The table below lists the lattice parameter c and effective hole mass of 7 crystals of space group Cmm2, all calculated with PBE in GPAW 26.7.0.

```
crystal        c (Å)  hole mass (mₑ)
TaCuAg2Te2S2  5.8497            0.56
ZrHfSi2O8     6.0362            2.31
ZrHfGe2O8     6.2109            2.01
TaAg3Te2S2    6.2776            0.54
Hf2GeSnO8     6.3413            1.90
ZrHf2TiO8     6.3646            2.17
ZrHfSn2O8     6.4994            1.80
```

The effective hole mass does not follow the lattice parameter c in any clear way in this set.